Computed transverse speed of sound and band gap for crystals of space group R-3c

The table below lists the transverse speed of sound and band gap of 8 crystals of space group R-3c, all calculated with PBE in the unnamed plane-wave code.

| crystal | transverse speed of sound (km/s) | band gap (eV) |
|---|---|---|
| ScBO3 | 4.84 | 4.17 |
| Sr3LiSbO6 | 3.03 | 3.18 |
| GaBO3 | 4.54 | 3.80 |
| InBO3 | 3.57 | 2.63 |
| AlBO3 | 6.21 | 5.86 |
| In2O3 | 2.92 | 0.96 |
| ScGaO3 | 3.88 | 3.13 |
| Sc2O3 | 4.61 | 4.18 |

Of all the entries, AlBO3 reaches the highest transverse speed of sound (6.21 km/s), while In2O3 has the lowest transverse speed of sound (2.92 km/s). Crystals with a larger band gap mostly show a higher transverse speed of sound too, although not every pair need follow this.

The trend does not hold for Sr3LiSbO6 and InBO3. Although the band gap of Sr3LiSbO6 is larger (3.18 eV versus 2.63 eV), its transverse speed of sound (3.03 km/s) is lower than that of InBO3 (3.57 km/s). Splitting the table, we find a mean transverse speed of sound of 4.79 km/s for the 4 crystals that contain boron and of 3.61 km/s for all others. Down the group, the transverse speed of sound decreases without interruption: AlBO3 6.21 km/s, GaBO3 4.54 km/s, InBO3 3.57 km/s. Calculations with PBE usually give band gaps below the measured values.